### Maximum zone-centre phonon frequency without LO shift, bulk modulus, Poisson's ratio and elastic constant C33 for a set of crystals of space group R3m

The table below gives maximum zone-centre phonon frequency without LO shift, bulk modulus, Poisson's ratio and elastic constant C33 for 13 crystals of space group R3m, calculated with PET-OMat-S using UPET 0.3.1.

```
crystal,"max. phonon at Γ, no LO shift (cm⁻¹)",bulk modulus (GPa),Poisson's ratio,C33 (GPa)
GeS,220,38,0.25,34
AlCdSbS,395,47,0.30,94
GaAlSb2,309,48,0.25,98
Cd5Hg2S7,280,52,0.35,86
Al4InP4N,679,82,0.34,183
AlIn4P2N3,690,88,0.34,188
AlInCdO4,653,145,0.36,265
Nb3V3Fe2,280,186,0.35,247
SnC4,1212,200,0.36,287
MoSiC2,760,202,0.35,399
Ta3Co7W3,352,234,0.30,440
Co7W3Mo3,371,236,0.28,444
HfTa4W2C7,676,311,0.25,519
```

Across the table, a higher elastic constant C33 tends to go with a higher bulk modulus. AlCdSbS and Cd5Hg2S7 go against this tendency. AlCdSbS has the higher elastic constant C33 of the two (94 GPa against 86 GPa), yet its bulk modulus (47 GPa) is lower than that of Cd5Hg2S7 (52 GPa).